### Maximum shift of a host atom and outward shift of the neighbours for a set of point defects in crystals that contain silicon

For 11 point defects in crystals that contain silicon, the maximum shift of a host atom and outward shift of the neighbours were calculated with PBEsol, using VASP, and the results are collected in the following table.

| crystal | crystal structure | defect | max. shift of a host atom (Å) | mean outward shift of neighbours (Å) |
|---|---|---|---|---|
| Si3Ge4 | R3m | Si vacancy (site 2 of 6), cell of 41 atoms | 0.399 | -0.35 |
| W3Mo2Si10 | C2/m | Mo vacancy, cell of 29 atoms | 0.088 | -0.06 |
| SnSiO4 | P2_1 | O vacancy (site 2 of 4), cell of 23 atoms | 0.581 | -0.16 |
| HfSiO4 | Cmmm | Si-on-Hf antisite, cell of 24 atoms | 0.237 | -0.18 |
| Hf2Si3C5 | P3m1 | Hf vacancy (site 1 of 2), cell of 29 atoms | 0.210 | -0.11 |
| CoNiSi4 | P4/mmm | Ni vacancy, −2% biaxial strain in the (001) plane, cell of 23 atoms | 0.063 | -0.06 |
| HfSi2GeO8 | Pmm2 | Ge-on-Si antisite (site 2 of 4), cell of 24 atoms | 0.099 | 0.06 |
| SiGeSn2O8 | C2/m | Ge-on-Sn antisite, cell of 36 atoms | 0.132 | -0.11 |
| TiSi2 | Cmcm | Si-on-Ti antisite, cell of 30 atoms | 0.064 | 0.00 |
| Ti2Ag2SiGe | Pmn2_1 | Ti-on-Ag antisite (next to 2 Ag, 3 Ge, 1 Si and 6 Ti), cell of 24 atoms | 0.080 | -0.03 |
| HfPtSi2 | Pmn2_1 | Hf vacancy, cell of 31 atoms | 0.208 | -0.05 |

If the crystals are compared pairwise, the one with the larger outward shift of the neighbours mostly has the smaller maximum shift of a host atom. An exception to this is found in the Ge-on-Si antisite in HfSi2GeO8 and the Ni vacancy in CoNiSi4. The outward shift of the neighbours of the Ge-on-Si antisite in HfSi2GeO8 is larger (0.06 Å against -0.06 Å), yet its maximum shift of a host atom is larger, at 0.099 Å compared with 0.063 Å. The outward shift of the neighbours ranges from -0.35 Å for the Si vacancy in Si3Ge4 to 0.06 Å for the Ge-on-Si antisite in HfSi2GeO8.